Using PBEsol in the unnamed code, we calculated the birefringence and minimum optical phonon frequency of 11 crystals that contain tellurium, and the results are collected in the table below.

\begin{tabular}{lrr}
\hline
crystal & birefringence, extraordinary less ordinary index & min. optical phonon at Γ (cm⁻¹) \\
\hline
Mg2TeSe (I-42d) & 0.004 & 58.5 \\
WTeO6 (R-3) & 0.072 & 174.0 \\
Ga2TeS2 (I4\_1md) & -0.093 & 46.9 \\
NaAlTe2 (I-42d) & -0.017 & 33.8 \\
Li2Te (antifluorite) & 0.000 & 259.0 \\
SrPtTeO6 (P312) & -0.443 & 123.6 \\
MgTe (P4\_2/mnm) & -0.002 & 12.7 \\
Mg3ZnTe4 (P-43m) & 0.000 & 50.6 \\
Mg5CdTe6 (P31m) & 0.023 & 34.1 \\
Mg2TeS (P3m1) & 0.028 & 28.1 \\
Cs2TeCl6 (Fm-3m) & 0.000 & 43.3 \\
\hline
\end{tabular}

WTeO6 has the highest birefringence in the table, 0.072, and SrPtTeO6 the lowest birefringence, -0.443. Knowing the minimum optical phonon frequency of a crystal in this table tells one little about its birefringence.